## Table of surface energy and density of states near the Fermi level for films with (010) faces

Calculations with PBEsol in CP2K 2026.2 yield the surface energy and density of states near the Fermi level of the 8 films with (010) faces in the table.

\begin{tabular}{lrrrr}
\hline
crystal & crystal structure & film & surface energy (J/m²) & DOS within 0.2 eV of the Fermi level (states/eV per atom) \\
\hline
WMo4(010) & Fmmm & 8.9 Å & 3.3 & 0.90 \\
TiNi(010) & P2\_1/m & 6.0 Å & 2.5 & 1.29 \\
ScVSiGe(010) & Pmc2\_1 & 5.1 Å & 2.0 & 1.15 \\
NiPtSiGe(010) & P2\_1/m & 5.3 Å & 1.7 & 0.57 \\
NiPdGe2(010) & Pmc2\_1 & 18.0 Å & 1.7 & 0.43 \\
YNi(010) & Pnma & 6.1 Å & 1.5 & 0.68 \\
RuWO4(010) & Cmmm & 6.8 Å & 1.2 & 0.54 \\
YGe(010) & Cmcm & 21.5 Å & 1.1 & 0.52 \\
\hline
\end{tabular}

As a tendency, crystals whose density of states near the Fermi level is higher also have a higher surface energy. A counterexample is RuWO4(010), whose density of states near the Fermi level of 0.54 states/eV per atom is higher than the 0.43 states/eV per atom of NiPdGe2(010), while its surface energy, 1.2 J/m², is lower than the 1.7 J/m² found for NiPdGe2(010). At the extremes of surface energy stand WMo4(010) with 3.3 J/m² and YGe(010) with 1.1 J/m².